Values of band gap and formation energy for 12 crystals that contain barium are given below. They were calculated with Quantum ESPRESSO at the PBEsol level. Unlike the other columns, the mean atomic mass follows directly from the formula.

| crystal | band gap (eV) | formation energy (eV/atom) | mean atomic mass (u) |
|---|---|---|---|
| BaLi2MgAsPO8 (P3) | 4.410 | -2.40 | 29.24 |
| BaLi2MgAs2O8 (P-3) | 3.917 | -2.09 | 32.38 |
| BaSiO3 (P2_12_12_1) | 4.707 | -3.04 | 42.68 |
| BaLiCuO2 (P-4m2) | 1.946 | -1.68 | 47.96 |
| BaSrHN (Cm) | 1.820 | -0.64 | 59.99 |
| BaZrSe3 (P6_3/mmc) | 0.000 | -1.62 | 93.09 |
| Ba3Al2Sn2 (Immm) | 0.000 | -0.54 | 100.48 |
| BaCrSb2 (I4/mmm) | 0.000 | -0.39 | 108.21 |
| BaZrTe3 (P6_3/mmc) | 0.000 | -1.18 | 122.27 |
| BaSr2Ca3Hg4 (Pm) | 0.000 | -0.48 | 123.52 |
| Ba3Zr2Te7 (I4/mmm) | 0.000 | -1.22 | 123.97 |
| Ba3Al2Pb2 (Immm) | 0.000 | -0.45 | 125.76 |

For BaCrSb2 the formation energy is -0.39 eV/atom, the highest value here. For BaSiO3 it is -3.04 eV/atom, the lowest value. Crystals with a higher formation energy mostly have a smaller band gap. The tendency does not hold for BaSrHN and BaZrSe3. Here BaSrHN has the higher formation energy, -0.64 eV/atom against -1.62 eV/atom, but a larger band gap, 1.820 eV against 0.000 eV. The mean formation energy is -2.30 eV/atom for crystals that contain oxygen, of which there are 4. For the rest it is -0.82 eV/atom.